# Crystals of space group Pm-3m: calculated volume per atom, transverse speed of sound, Poisson's ratio and elastic constant C11

The table contains 9 crystals of space group Pm-3m. For each crystal it shows the volume per atom, transverse speed of sound, Poisson's ratio and elastic constant C11, calculated with SevenNet-0 in SevenNet 0.13.0.

```
crystal   volume per atom (Å³)  transverse speed of sound (km/s)  Poisson's ratio  C11 (GPa)
Ti3VC4                     9.9                             5.430             0.29     597.65
ZnCo3C                    10.5                             3.106             0.33     325.44
Hf3VC4                    11.8                             3.624             0.26     551.97
Zr3VC4                    12.3                             4.789             0.26     515.46
CoNi3Pt8                  15.9                             1.173             0.45     266.26
Sr3PbF8                   17.0                             2.372             0.30     107.89
Mg3CdN                    17.2                             2.380             0.35      86.08
Ca3GeP                    31.2                             3.083             0.27      95.15
SrSn3Te4                  35.3                             1.831             0.29      93.98
```

The volume per atom and the elastic constant C11 tend to move in opposite directions: a larger volume per atom usually goes with a lower elastic constant C11. The tendency does not hold for Hf3VC4 and ZnCo3C. For Hf3VC4, the volume per atom is 11.8 Å³ and the elastic constant C11 is 551.97 GPa. For ZnCo3C, they are 10.5 Å³ and 325.44 GPa. So Hf3VC4 has the larger volume per atom but the higher elastic constant C11.